# Table of elastic constant C12 and volume per atom for crystals of three elements

The table lists the calculated elastic constant C12 and volume per atom of 16 crystals of three elements, obtained with PBEsol in VASP. The column of mean atomic mass comes from the formula, not from the calculations.

```
crystal	C12 (GPa)	volume per atom (Å³)	mean atomic mass (u)
ZnMoN2 (P6_3/mmc)	201	9.7	47.34
Al8Pt3Ru5 (Pm-3m)	142	13.4	81.65
Ta4NbP5 (P-6m2)	125	15.5	97.16
FeCo2Ni (P4/mmm)	113	10.6	58.10
MgAuAs (P6_3mc)	112	19.1	98.73
LuPd2Pb (Heusler)	107	18.9	148.75
HfSiC2 (P6_3mc)	101	13.0	57.65
HfTiSi (P-62m)	81	16.7	84.81
ZrCuSn2 (P4/nmm)	81	19.5	98.05
AlGaSe3 (R-3)	63	20.8	66.72
ZrTaAl2 (P4/mmm)	63	17.5	81.53
Al2TeC (P-4m2)	60	18.6	48.39
In4Sb3P (P-43m)	37	32.1	106.94
CsAlF4 (I-4m2)	12	19.1	39.31
Cs2ReCl6 (Fm-3m)	8	29.6	73.86
Cs2PbCl6 (Fm-3m)	8	31.4	76.19
```

Crystals with a higher elastic constant C12 tend to have a smaller volume per atom. MgAuAs runs against this tendency: its elastic constant C12 is higher than that of HfTiSi (112 GPa vs. 81 GPa), but its volume per atom is larger (19.1 Å³ vs. 16.7 Å³). For the 3 crystals that contain caesium, the mean elastic constant C12 is 9 GPa, compared with 99 GPa for the rest.